Crystals that contain arsenic and their calculated effective hole mass, effective electron mass and volume per atom

The table below lists the effective hole mass, effective electron mass and volume per atom of 8 crystals that contain arsenic, all calculated with PBEsol in Quantum ESPRESSO 7.5.

<table>
<tr><th>crystal</th><th>structure</th><th>hole mass (mₑ)</th><th>electron mass (mₑ)</th><th>volume per atom (Å³)</th></tr>
<tr><td>Li2TaAsO6</td><td>R-3</td><td>2.5</td><td>0.68</td><td>9.55</td></tr>
<tr><td>Mg2As2O7</td><td>C2/m</td><td>1.3</td><td>0.40</td><td>12.00</td></tr>
<tr><td>PbSbAsO6</td><td>P312</td><td>0.6</td><td>0.36</td><td>13.81</td></tr>
<tr><td>TiRhAs</td><td>half-Heusler</td><td>0.6</td><td>0.59</td><td>16.50</td></tr>
<tr><td>MgSiAs2</td><td>Pna2_1</td><td>0.3</td><td>0.37</td><td>23.49</td></tr>
<tr><td>BaMg2As2</td><td>P-3m1</td><td>0.3</td><td>0.36</td><td>26.48</td></tr>
<tr><td>CaMg2As2</td><td>P-3m1</td><td>0.2</td><td>0.37</td><td>22.92</td></tr>
<tr><td>Ga5As3P2</td><td>R3m</td><td>0.1</td><td>0.06</td><td>21.62</td></tr>
</table>

There is a general tendency for the volume per atom to be smaller in crystals whose effective hole mass is larger. The tendency does not hold for every pair. BaMg2As2 has the larger effective hole mass (0.3 mₑ against 0.1 mₑ for Ga5As3P2), yet its volume per atom of 26.48 Å³ is larger than that of Ga5As3P2, at 21.62 Å³. Taken separately, the 3 crystals that contain oxygen average 11.79 Å³ in volume per atom, and the rest average 22.20 Å³.